# Calculated substitution energy and density of states near the Fermi level for point defects in crystals that contain barium

Below are the substitution energy and density of states near the Fermi level of 10 point defects in crystals that contain barium, all calculated with r2SCAN using VASP.

```
crystal      crystal structure                      defect  substitution energy (eV)  DOS within 0.4 eV of the Fermi level (states/eV per atom)
BaIr2B2                 I4/mmm   O-doped, cell of 25 atoms                      -3.3                                                       0.27
BaRh2As2                I4/mmm   P-doped, cell of 25 atoms                      -0.4                                                       0.66
BaMg2                 P6_3/mmc  Sr-doped, cell of 36 atoms                       0.0                                                       0.76
AcBa3                 P6_3/mmc  Sr-doped, cell of 24 atoms                       0.0                                                       1.73
Ba3LiN                P6_3/mmc  Al-doped, cell of 30 atoms                      -0.1                                                       0.72
BaN2                      C2/c  Se-doped, cell of 24 atoms                       0.5                                                       0.52
BaPtP                    P2_13  Sr-doped, cell of 24 atoms                       0.1                                                       0.37
BaZn2P2                 I4/mmm  Se-doped, cell of 25 atoms                      -0.3                                                       0.14
Ba3Zn2Au2P4              P-3m1  Cu-doped, cell of 44 atoms                       0.5                                                       0.09
Ba2Nb5O9                P4/mmm   N-doped, cell of 32 atoms                       2.6                                                       0.18
```

The density of states near the Fermi level is highest for Sr-doped AcBa3 (1.73 states/eV per atom) and lowest for Cu-doped Ba3Zn2Au2P4 (0.09 states/eV per atom). In this table, the substitution energy and the density of states near the Fermi level show no clear relation. Averaged over the 3 crystals that contain phosphorus, the density of states near the Fermi level is 0.20 states/eV per atom. For the rest it is 0.69 states/eV per atom.